For 8 crystals of space group P3m1, the band gaps were calculated with mTASK in VASP 6.6.1 and collected in the table below. The crystal structures had been relaxed beforehand with r2SCAN. The column of mean atomic masses was obtained from the formulas, not from the calculations.

<table>
<tr><th>crystal</th><th>band gap (eV)</th><th>mean atomic mass (u)</th></tr>
<tr><td>Mg2TeSe</td><td>4.61</td><td>64</td></tr>
<tr><td>Zn5HgSe2S4</td><td>2.21</td><td>68</td></tr>
<tr><td>ZnCd2Te3</td><td>1.99</td><td>112</td></tr>
<tr><td>AlGa2Sb2P</td><td>1.44</td><td>73</td></tr>
<tr><td>Ga3SbAsP</td><td>0.48</td><td>73</td></tr>
<tr><td>MgMoN2</td><td>0.00</td><td>37</td></tr>
<tr><td>AlGa2PN2</td><td>0.00</td><td>38</td></tr>
<tr><td>In6SbAs4P</td><td>0.00</td><td>95</td></tr>
</table>

The mean atomic mass and the band gap showed no evident connection among these crystals. The 4 crystals that contain phosphorus had a mean band gap of 0.48 eV, the others a mean of 2.20 eV. Calculations of this kind did not show whether all of these crystals can be made, and some of them exist only on paper.